Below are 6 point defects in crystals that contain zirconium with their maximum atomic spin moment and maximum shift of a host atom. Each value was computed in Quantum ESPRESSO 7.5 at the PBEsol level.

```
crystal     crystal structure                                      defect  max. spin moment of an atom (μB)  max. shift of a host atom (Å)
ZrMnO3                    R-3            H interstitial, cell of 41 atoms                             3.933                            0.7
Zr3Si3N8                   R3  N vacancy (next to 3 Si), cell of 27 atoms                             0.032                            0.2
ZrHf3O8                 P-4m2  Hf vacancy (site 2 of 2), cell of 47 atoms                             0.574                            0.2
ZrV                 CsCl type          Zr-on-V antisite, cell of 32 atoms                             1.773                            0.1
Rb2Zr3OF12               R-3m  Rb vacancy (site 3 of 3), cell of 35 atoms                             0.363                            0.5
ZrHfO4                  P-4m2                Hf vacancy, cell of 23 atoms                             0.610                            0.2
```

Plotted against the maximum atomic spin moment, the maximum shift of a host atom shows no clear pattern. The maximum atomic spin moment is largest for the H interstitial in ZrMnO3 and smallest for the N vacancy in Zr3Si3N8. The two values are 3.933 μB and 0.032 μB.